**Minimum direct gaps, crystals that contain antimony**

Table lists 13 crystals that contain antimony with minimum direct gaps, calculated with HSEsol in VASP 6.6.1. Structures relaxed beforehand with LDA. Mean atomic mass: taken from the formula, not computed.

| crystal | structure | mean atomic mass (u) | minimum direct gap (eV) |
|---|---|---|---|
| InSb | zinc blende | 118.3 | 0.573 |
| In3Sb2As | I-4m2 | 110.5 | 0.334 |
| In4Sb3P | P-43m | 106.9 | 0.541 |
| ZnSnSb2 | I-42d | 106.9 | 0.657 |
| AlIn2Sb3 | P3m1 | 103.7 | 1.163 |
| Al2InSb3 | P3m1 | 89.0 | 1.627 |
| Ga3Sb2As | I-4m2 | 87.9 | 0.860 |
| GaAlSb2 | P3m1 | 85.1 | 0.902 |
| Al3Ga3Sb5As | P3m1 | 81.2 | 0.281 |
| Ga3SbAsP | Imm2 | 72.8 | 1.164 |
| Ba2TaSbO6 | Fm-3m | 67.3 | 2.572 |
| Al3Sb2As | I-4m2 | 66.6 | 1.599 |
| VSbO5 | Amm2 | 36.1 | 1.999 |

The largest minimum direct gap belongs to Ba2TaSbO6 (2.572 eV) and the smallest to Al3Ga3Sb5As (0.281 eV). Crystals with a higher mean atomic mass mostly have a smaller minimum direct gap. ZnSnSb2 vs Al3Ga3Sb5As: the mean atomic mass of ZnSnSb2 is higher (106.9 u vs 81.2 u), its minimum direct gap larger (0.657 eV vs 0.281 eV). Contrary to the trend. The mean atomic mass of Ba2TaSbO6 (67.3 u) is close to that of Al3Sb2As (66.6 u), but their minimum direct gap values are 2.572 eV and 1.599 eV.